# Summary of calculated density, elastic constant C12 and elastic constant C33 in crystals that contain magnesium

For 12 crystals that contain magnesium, the table gives the density, elastic constant C12 and elastic constant C33. These are calculated values, obtained with PET-MAD-S 1.6 in UPET. The mean atomic mass is not a result of the calculations. It follows directly from the formula.

| crystal | density (g/cm³) | C12 (GPa) | mean atomic mass (u) | C33 (GPa) |
|---|---|---|---|---|
| Ba2MgBr6 (P-3m1) | 4.203 | 30.08 | 86 | 35.4 |
| MgTiB4 (P6/mmm) | 3.582 | 20.87 | 19 | 315.5 |
| MgCdSn2O6 (R3) | 6.466 | 139.18 | 47 | 197.1 |
| La2MgInAg4 (P4/mmm) | 7.504 | 58.29 | 106 | 72.9 |
| MgZn2CdS4 (P3m1) | 3.776 | 50.34 | 49 | 118.8 |
| MgZn3Bi2S (P4/mmm) | 6.241 | 23.35 | 96 | 118.7 |
| CaMgH4 (P4/mmm) | 1.772 | 28.12 | 11 | 129.0 |
| MgSn2As2 (R-3m) | 5.649 | 28.44 | 82 | 56.8 |
| MgCu2PbTe4 (I-4) | 5.818 | 37.11 | 109 | 50.5 |
| Mg4As2O9 (P-3c1) | 4.431 | 112.98 | 26 | 320.5 |
| Mg2GeSnAs4 (I-4) | 4.263 | 42.53 | 67 | 69.1 |
| MgZn5Te5S (P3m1) | 5.089 | 33.26 | 85 | 95.1 |

The elastic constant C33 is highest for Mg4As2O9, with 320.5 GPa, and lowest for Ba2MgBr6, with 35.4 GPa. As a rule, the mean atomic mass is lower where the elastic constant C33 is higher, with some exceptions. Compare MgZn3Bi2S and MgSn2As2. The elastic constant C33 is higher for MgZn3Bi2S (118.7 GPa against 56.8 GPa), but the mean atomic mass of MgZn3Bi2S is higher (96 u against 82 u), contrary to the trend. For MgZn2CdS4 and MgZn3Bi2S, the elastic constant C33 hardly differs (118.8 GPa against 118.7 GPa), whereas the mean atomic mass does (49 u against 96 u).